# Gap between filled and empty levels and maximum atomic spin moment of point defects in crystals that contain zinc

The calculations cover 13 point defects in crystals that contain zinc. They were run with mBJ in VASP 6.6.1. The table collects the resulting gap between filled and empty levels and maximum atomic spin moment. The geometries come from an earlier relaxation with r2SCAN.

| crystal | crystal structure | defect | gap between filled and empty levels (eV) | max. spin moment of an atom (μB) |
|---|---|---|---|---|
| ZnCr2O4 | I4_1/amd | O interstitial, cell of 29 atoms | 3.341 | 2.73 |
| ZnF2 | Pbcn | 25% Cu | 3.223 | 0.89 |
| Mg3ZnO4 | C2/m | Cu-doped, cell of 32 atoms | 2.207 | 0.80 |
| Mg2Zn3O5 | Imm2 | 20% N | 0.000 | 0.70 |
| MgZn5O6 | C222 | Zn vacancy (site 3 of 3), cell of 23 atoms | 0.600 | 0.51 |
| Zn3Al2S6 | R3 | As-doped, cell of 33 atoms | 1.669 | 0.41 |
| Zn4Si3GeN8 | P1 | C-doped, cell of 32 atoms | 1.961 | 0.36 |
| Mg2Zn4Se3S3 | P3m1 | Ga-doped, cell of 36 atoms | 0.279 | 0.34 |
| MgZnSe2 | P3m1 | As-doped, cell of 36 atoms | 0.000 | 0.28 |
| Mg4ZnO5 | R-3m | Zn vacancy, cell of 39 atoms | 0.000 | 0.27 |
| Mg3ZnSi4N8 | P1 | 6.25% O | 0.813 | 0.25 |
| Ba2ZnWO6 | Fm-3m | V-doped, cell of 40 atoms | 0.000 | 0.15 |
| ZnSiO3 | R-3 | In-doped, cell of 40 atoms | 0.000 | 0.13 |

The largest maximum atomic spin moment in the table is that of the O interstitial in ZnCr2O4. The smallest is that of In-doped ZnSiO3. A larger gap between filled and empty levels usually means a larger maximum atomic spin moment in this table. The link is a tendency, not an exact one. An exception appears with Mg3ZnSi4N8 with 6.25% O and Mg2Zn3O5 with 20% N. Of the two, Mg3ZnSi4N8 with 6.25% O has the larger gap between filled and empty levels: 0.813 eV versus 0.000 eV. Its maximum atomic spin moment, however, is smaller: 0.25 μB versus 0.70 μB.